The table lists the volume per atom and Fermi velocity of 9 crystals of space group Pmm2, calculated with PBE in VASP 6.6.1.

| crystal | volume per atom (Å³) | mean Fermi velocity (×10⁵ m/s) |
|---|---|---|
| AlBiAsP | 28.08 | 5.27 |
| TaCrN2 | 9.63 | 2.43 |
| ZrWPBr | 24.84 | 4.92 |
| InAlSb2 | 26.05 | 9.56 |
| ZnPbSbP | 29.25 | 4.28 |
| Nb2CuIr | 15.80 | 3.24 |
| TiWCN | 10.37 | 2.48 |
| VGeSnC | 19.09 | 3.52 |
| AlCuRu2 | 13.58 | 2.76 |

Volume per atom and Fermi velocity are positively correlated in this set: crystals whose volume per atom is larger mostly have a higher Fermi velocity. This does not apply to every pair. ZnPbSbP has a larger volume per atom than InAlSb2 (29.25 Å³ and 26.05 Å³) and nevertheless a lower Fermi velocity (4.28 ×10⁵ m/s and 9.56 ×10⁵ m/s). The 3 crystals that contain aluminium have a mean Fermi velocity of 5.86 ×10⁵ m/s, compared with 3.48 ×10⁵ m/s for the others. Calculations of this kind do not show whether all of these crystals can be made, and some of them exist only on paper.